Calculations with PBEsol in Quantum ESPRESSO were carried out for 7 crystals that contain oxygen, and the resulting minimum direct gap, formation energy and volume per atom are tabulated below.

| crystal | minimum direct gap (eV) | formation energy (eV/atom) | volume per atom (Å³) |
|---|---|---|---|
| Zr3TiO8 (P-43m) | 3.452 | −3.433 | 10.76 |
| Ca2SiO4 (P-3m1) | 4.208 | −3.036 | 12.85 |
| SrHf2PbO6 (Fm-3m) | 3.157 | −3.025 | 13.91 |
| Mg2Al3GaO8 (R-3m) | 4.527 | −2.840 | 9.76 |
| MgSiO3 (Pnma) | 5.902 | −2.763 | 8.20 |
| Rb2TaNbO6 (P4/mmm) | 1.916 | −2.603 | 12.99 |
| NbPO5 (P4/nmm) | 3.586 | −2.561 | 12.10 |

Where the volume per atom is larger, the minimum direct gap is usually smaller. Ca2SiO4 does not follow this tendency. Compared with Zr3TiO8, it has the larger volume per atom (12.85 Å³ against 10.76 Å³), but the larger minimum direct gap (4.208 eV against 3.452 eV). Despite almost equal values of volume per atom, 12.85 Å³ for Ca2SiO4 and 12.99 Å³ for Rb2TaNbO6, the minimum direct gap is 4.208 eV for the one and 1.916 eV for the other.